# Computed volume per atom and band gap of crystals that contain yttrium

This table lists volume per atom and band gap for 7 crystals that contain yttrium. All values were calculated with PBEsol in VASP.

```
crystal      structure  volume per atom (Å³)  band gap (eV)
LaYRh2As2         Pmm2                20.442           0.00
CsYCdN2          P-4m2                23.959           0.21
KYSO              P2/m                21.546           2.13
YNiO3             R-3c                10.160           0.00
Y2O3          P4_2/mcm                15.598           0.52
La3Y3Ta2O14         C2                14.024           3.57
YAl4In3O12          R3                10.757           2.80
```

The volume per atom ranges from 10.160 Å³ for YNiO3 to 23.959 Å³ for CsYCdN2. In this table, volume per atom and band gap show no clear relation.